### Computed electron affinity and minimum direct gap for films with (001) faces

Here are 10 films with (001) faces. We calculated their electron affinity and minimum direct gap with HSE06@PBE, using GPAW 26.7.0. The structures weren't relaxed with the same method. That was done beforehand with r2SCAN.

| crystal | crystal structure | film | electron affinity (eV) | minimum direct gap (eV) |
|---|---|---|---|---|
| HfO2(001) | Pbca | 15.1 Å | 3.261 | 5.19 |
| NaH(001) | rock salt | 12.0 Å | 0.800 | 4.87 |
| AlN(001) | – | 8 Å, Al at the surface | 1.215 | 4.43 |
| AgReO4(001) | I4_1/a | 11.3 Å | 4.712 | 3.92 |
| AgCl(001) | rock salt | 13.6 Å | 4.143 | 3.86 |
| MgC2(001) | I4/mmm | 14.1 Å | 4.282 | 3.66 |
| SiGeO4(001) | P-42_1m | 16.7 Å | 4.770 | 2.92 |
| Si(001) | diamond | 6.8 Å, H-capped | 3.300 | 2.41 |
| InCl(001) | Cmcm | 15.8 Å | 3.164 | 2.29 |
| YN(001) | rock salt | 7.3 Å | 2.400 | 1.49 |

For the electron affinity, the two ends are SiGeO4(001) at 4.770 eV and NaH(001) at 0.800 eV. Sort by the electron affinity and look at the minimum direct gap. It jumps around. No clear relation.

Here's a pair worth a look. Electron affinity: 3.261 eV for HfO2(001), 3.300 eV for Si(001). Close. Minimum direct gap: 5.19 eV and 2.41 eV. Not close. There are 3 crystals here that contain oxygen. On average their electron affinity is 4.248 eV, against 2.758 eV for the remaining ones.